Computed maximum atomic spin moment and substitution energy of point defects in crystals that contain aluminium

13 point defects in crystals that contain aluminium, each with its maximum atomic spin moment and substitution energy. The numbers come from my r2SCAN calculations in VASP.

```
crystal    crystal structure                      defect  max. spin moment of an atom (μB)  substitution energy (eV)
AlIr               CsCl type  Co-doped, cell of 32 atoms                             1.368                       0.6
TaNb3Al12               P2/m  Ni-doped, cell of 32 atoms                             0.703                       1.1
AlFeCo2              Heusler  Zn-doped, cell of 32 atoms                             2.892                       1.5
Al2O3                   R-3c  Ti-doped, cell of 40 atoms                             0.883                       1.6
LuScAl2O6              P-3m1   F-doped, cell of 30 atoms                             0.238                       1.9
AlNi               CsCl type  Ti-doped, cell of 32 atoms                             1.022                       1.9
ScAl2InS6                 R3  Ge-doped, cell of 40 atoms                             0.195                       3.0
ZnAlInO4                Imma  Cd-doped, cell of 28 atoms                             0.154                       3.2
GaAl3N4                   Cm  Cd-doped, cell of 32 atoms                             0.235                       4.3
Al2InN3                   Cm   C-doped, cell of 36 atoms                             0.305                       4.3
MgAl2O4               spinel  Ge-doped, cell of 56 atoms                             0.349                       6.6
LaAlO3                  R-3c  Zn-doped, cell of 70 atoms                             0.117                       6.8
Al5GaN6                 P31m  Si-doped, cell of 36 atoms                             0.220                       8.4
```

The substitution energy and the maximum atomic spin moment tend to move in opposite directions here. Ge-doped MgAl2O4 and Ge-doped ScAl2InS6 go against this. Ge-doped MgAl2O4 has the higher substitution energy (6.6 eV against 3.0 eV), yet its maximum atomic spin moment is larger: 0.349 μB against 0.195 μB. I split the table: 3 crystals contain nitrogen, with a mean substitution energy of 5.7 eV. The rest have a mean of 2.8 eV. Neutral defects only. Each energy is for atoms exchanged with the pure elements.